**Computed Debye temperature, Poisson's ratio, elastic constant C13 and bulk modulus for crystals that contain magnesium**

Calculations with PET-MAD-S 1.6, carried out in UPET 0.3.1, provide the Debye temperature, Poisson's ratio, elastic constant C13 and bulk modulus of the 12 crystals that contain magnesium listed below.

| crystal | elastic Debye temperature (K) | Poisson's ratio | C13 (GPa) | bulk modulus (GPa) |
|---|---|---|---|---|
| MgGeN2 (R-3m) | 825.35 | 0.20 | 43.1 | 208.46 |
| MgSnO3 (R-3) | 580.62 | 0.27 | 80.8 | 158.74 |
| NaMgP (P4/nmm) | 505.19 | 0.16 | 22.2 | 41.92 |
| MgAgP (P4/nmm) | 335.85 | 0.32 | 65.1 | 83.52 |
| Mg5TeS4 (I-4m2) | 323.89 | 0.33 | 45.6 | 52.88 |
| MgZn2CdSe2S2 (P-42m) | 273.48 | 0.32 | 50.9 | 60.23 |
| MgCu2GeSe4 (I-42m) | 250.18 | 0.33 | 49.7 | 59.24 |
| Mg3Cd5SeS7 (R3m) | 235.26 | 0.37 | 41.6 | 58.12 |
| MgZn3Te2Se2 (P3m1) | 234.31 | 0.30 | 28.0 | 47.45 |
| MgPbAsP (R3m) | 215.93 | 0.32 | 25.4 | 47.30 |
| MgHgS2 (P-4m2) | 212.29 | 0.37 | 50.5 | 56.57 |
| Mg2InAgSe4 (I-42m) | 204.34 | 0.36 | 41.5 | 47.19 |

A tendency is apparent: where the Debye temperature is higher, the Poisson's ratio is usually lower. One exception is Mg5TeS4, compared with MgZn3Te2Se2. Although the Debye temperature of Mg5TeS4 is higher (323.89 K against 234.31 K), its Poisson's ratio (0.33) is higher than that of MgZn3Te2Se2 (0.30). Separating the 4 crystals that contain sulfur from the rest gives mean Poisson's ratios of 0.35 and 0.28, respectively.